## Films with (100) faces: electron affinity, minimum direct gap and mean nearest-neighbour distance

This table contains calculated values of electron affinity, minimum direct gap and mean nearest-neighbour distance for 8 films with (100) faces. The calculations used PBEsol and were carried out in the unnamed plane-wave code.

| crystal | crystal structure | film | electron affinity (eV) | minimum direct gap (eV) | mean nearest-neighbour distance (Å) |
|---|---|---|---|---|---|
| KAgTe(100) | P4/nmm | 11.8 Å | 2.8 | 0.81 | 2.96 |
| InTlS2(100) | I4/mcm | 11.6 Å | 4.8 | 0.95 | 2.68 |
| CsAg3S2(100) | C2/m | 21.9 Å | 3.6 | 0.40 | 2.62 |
| CuSbS2(100) | Pnma | 6.0 Å | 4.8 | 0.33 | 2.34 |
| AlAgHg2S4(100) | I-42m | 14.4 Å | 5.2 | 1.09 | 2.33 |
| ZrHfO4(100) | Pmmn | 8.9 Å | 2.1 | 3.16 | 2.05 |
| TiO2(100) | Pbcn | 11.3 Å | 5.3 | 2.49 | 1.84 |
| SrO2(100) | Cmcm | 5.2 Å | 1.5 | 2.50 | 1.81 |

The largest value of mean nearest-neighbour distance is found for KAgTe(100), the smallest for SrO2(100). The two values are 2.96 Å and 1.81 Å. Crystals with a larger minimum direct gap mostly have a smaller mean nearest-neighbour distance. KAgTe(100) and CuSbS2(100) deviate from this tendency. KAgTe(100) has the larger minimum direct gap of the two (0.81 eV against 0.33 eV), yet its mean nearest-neighbour distance is larger than that of CuSbS2(100) (2.96 Å against 2.34 Å).